Elemental crystals, maximum zone-centre phonon frequency without LO shift and estimated Vickers hardness

For each of 7 elemental crystals, the maximum zone-centre phonon frequency without LO shift and estimated Vickers hardness were calculated with r2SCAN, using the unnamed code, and are entered in the table.

```
crystal	structure	max. phonon at Γ, no LO shift (cm⁻¹)	estimated Vickers hardness (GPa)
Sn	diamond	189	3.78
Si	Cmcm	536	7.91
Ge	P6_3/mmc	297	8.31
Si	P6_3/mmc	514	10.26
Si	diamond	518	10.38
C	diamond	1323	82.83
C	P6_3/mmc	1328	83.92
```

C (P6_3/mmc) has the highest estimated Vickers hardness, at 83.92 GPa. Sn has the lowest, at 3.78 GPa. On the whole, crystals with a higher maximum zone-centre phonon frequency without LO shift also have a higher estimated Vickers hardness, though not without exception.

Si (Cmcm) goes against this: its maximum zone-centre phonon frequency without LO shift is higher than that of Si (P6_3/mmc) (536 cm⁻¹ against 514 cm⁻¹), yet its estimated Vickers hardness of 7.91 GPa is lower than the 10.26 GPa of Si (P6_3/mmc). For the 3 entries that contain silicon, the mean estimated Vickers hardness comes to 9.52 GPa, against 44.71 GPa for the others.